### Computed maximum zone-centre phonon frequency without LO shift and Young's modulus of selected crystals of space group Pmm2 that contain germanium

The following table gives calculated maximum zone-centre phonon frequency without LO shift and Young's modulus for 13 crystals of space group Pmm2 that contain germanium. The calculations used PET-OMAD-S and were carried out with UPET 0.3.1.

| crystal | max. phonon at Γ, no LO shift (cm⁻¹) | Young's modulus (GPa) |
|---|---|---|
| GeSn6C5 | 634.17 | 162 |
| TaNbSiGe | 412.33 | 149 |
| Ti3NbSi2Ge2 | 412.04 | 187 |
| TiTaSiGe | 421.68 | 174 |
| Si3Ge4Pb | 390.51 | 83 |
| NbWSiGe | 431.12 | 161 |
| Ta2W2Si3Ge | 430.15 | 173 |
| HfNbSiGe | 392.17 | 104 |
| Ge5C7 | 952.25 | 242 |
| HfTi3Si2Ge2 | 352.67 | 110 |
| Si5Ge6Pb | 392.54 | 93 |
| Si2Ge3Sn3 | 347.11 | 69 |
| Ti3MoSi2Ge2 | 404.49 | 166 |

The maximum zone-centre phonon frequency without LO shift and the Young's modulus broadly increase together: where the maximum zone-centre phonon frequency without LO shift is higher, the Young's modulus is usually higher. GeSn6C5 and Ti3NbSi2Ge2 run against the tendency: with a maximum zone-centre phonon frequency without LO shift of 634.17 cm⁻¹ against 412.04 cm⁻¹, GeSn6C5 has the higher maximum zone-centre phonon frequency without LO shift, whereas its Young's modulus, 162 GPa against 187 GPa, is lower.

A further exception concerns TaNbSiGe and Ti3MoSi2Ge2. TaNbSiGe has the higher maximum zone-centre phonon frequency without LO shift (412.33 cm⁻¹ against 404.49 cm⁻¹), yet its Young's modulus is lower (149 GPa against 166 GPa). Values of the Young's modulus lie between 69 GPa, for Si2Ge3Sn3, and 242 GPa, for Ge5C7.